# Sheets that contain molybdenum and their calculated band gap, ionisation energy, electron affinity and effective electron mass

The band gap, ionisation energy, electron affinity and effective electron mass given here for 8 sheets that contain molybdenum were obtained by calculation, with r2SCAN+rVV10 as the method and VASP as the code.

| crystal | form | band gap (eV) | ionisation energy (eV) | electron affinity (eV) | electron mass (mₑ) |
|---|---|---|---|---|---|
| MoO3 | 3 layers | 2.27 | 8.89 | 6.6 | 0.68 |
| MoSe2 | 3 layers | 1.17 | 5.27 | 4.1 | 0.64 |
| Mo2SeS3 | 2 layers | 1.37 | 5.89 | 4.5 | 0.55 |
| MoTe2 | 4 layers | 0.96 | 4.97 | 4.0 | 0.53 |
| Hg2MoO4 | 2 layers | 2.31 | 7.08 | 4.8 | 0.44 |
| WMoSe4 | single layer | 1.59 | 5.46 | 3.9 | 0.43 |
| WMoTe4 | single layer | 1.17 | 4.98 | 3.8 | 0.40 |
| MoTe4Br | 2 layers | 1.16 | 5.16 | 4.0 | 0.39 |

In general, a larger electron affinity goes along with a larger effective electron mass in these crystals, with some exceptions. The tendency does not hold for Hg2MoO4 and MoSe2. Here the crystal with the larger electron affinity is Hg2MoO4 (4.8 eV against 4.1 eV), but the effective electron mass of Hg2MoO4 (0.44 mₑ) is smaller than that of MoSe2 (0.64 mₑ). The largest effective electron mass in this set belongs to MoO3 (0.68 mₑ), and the smallest effective electron mass belongs to MoTe4Br (0.39 mₑ).